Computed volume per atom, maximum atomic spin moment and degree of spin polarisation near the Fermi level for crystals that contain cobalt

Below are the volume per atom, maximum atomic spin moment and degree of spin polarisation near the Fermi level for 11 crystals that contain cobalt. I computed every value with PBEsol in Quantum ESPRESSO.

```
crystal,volume per atom (Å³),max. spin moment of an atom (μB),degree of spin polarisation (%)
Co3Sn2S2 (R-3m),14.96,0.319,35.11
LaCoAgGe2 (I-4m2),18.49,1.203,48.10
CoPd3Ge2 (Amm2),14.39,1.583,52.60
CoBr3 (ReO3 type),28.79,1.722,74.45
CoNiRu2 (P2/m),12.32,1.787,18.78
Co2NiPt (P3m1),11.87,1.845,60.84
CoCuPt (half-Heusler),14.28,1.960,73.20
CoNi2Pd3 (Amm2),12.78,2.078,78.92
FeCo3 (R-3m),10.58,2.311,59.78
Fe2CoGe (F-43m),11.17,2.672,19.00
Fe2CoNi4Pt (Pmmm),11.26,2.854,46.36
```

Crystals with a larger volume per atom mostly have a smaller maximum atomic spin moment, though not in every case. CoBr3 and Co3Sn2S2 do not fit the trend: volume per atom 28.79 Å³ against 14.96 Å³, yet maximum atomic spin moment 1.722 μB against 0.319 μB, so the maximum atomic spin moment of CoBr3 is larger. CoBr3 has the largest volume per atom in the table (28.79 Å³), and FeCo3 has the smallest volume per atom (10.58 Å³).